Calculations with LDA in CP2K 2026.2 yield the maximum atomic spin moment, Fermi velocity and density of states near the Fermi level of 12 crystals that contain chromium, which the table collects. The crystal structures had been relaxed beforehand with PBEsol.

| crystal | structure | max. spin moment of an atom (μB) | mean Fermi velocity (×10⁵ m/s) | DOS within 0.2 eV of the Fermi level (states/eV per atom) |
|---|---|---|---|---|
| CrCo2Si | Heusler | 0.00 | 1.190 | 2.579 |
| CrAlCo2 | Heusler | 1.56 | 1.219 | 1.030 |
| CrGaCo2 | Heusler | 1.65 | 1.265 | 1.075 |
| CrGe | zinc blende | 2.54 | 1.747 | 0.728 |
| CrFeAsP | P3m1 | 0.00 | 1.857 | 1.331 |
| ZrCrCN | P3m1 | 0.00 | 2.107 | 0.934 |
| CrNiAs2 | P-3m1 | 0.00 | 2.430 | 0.817 |
| MnCrAsP | P3m1 | 2.47 | 3.023 | 0.770 |
| ScCrH2 | Pmmm | 2.53 | 3.258 | 0.424 |
| Cr2SbTe | P-6m2 | 3.31 | 3.946 | 0.589 |
| ZnCrTe2 | R-3m | 3.65 | 4.435 | 0.449 |
| CrSb | NiAs type | 3.01 | 4.749 | 0.551 |

A higher density of states near the Fermi level is, for the most part, accompanied by a smaller maximum atomic spin moment. CrGaCo2 and CrNiAs2 go against this tendency: CrGaCo2 has the higher density of states near the Fermi level of the two (1.075 states/eV per atom against 0.817 states/eV per atom), yet its maximum atomic spin moment, 1.65 μB, is larger than that of CrNiAs2, 0.00 μB.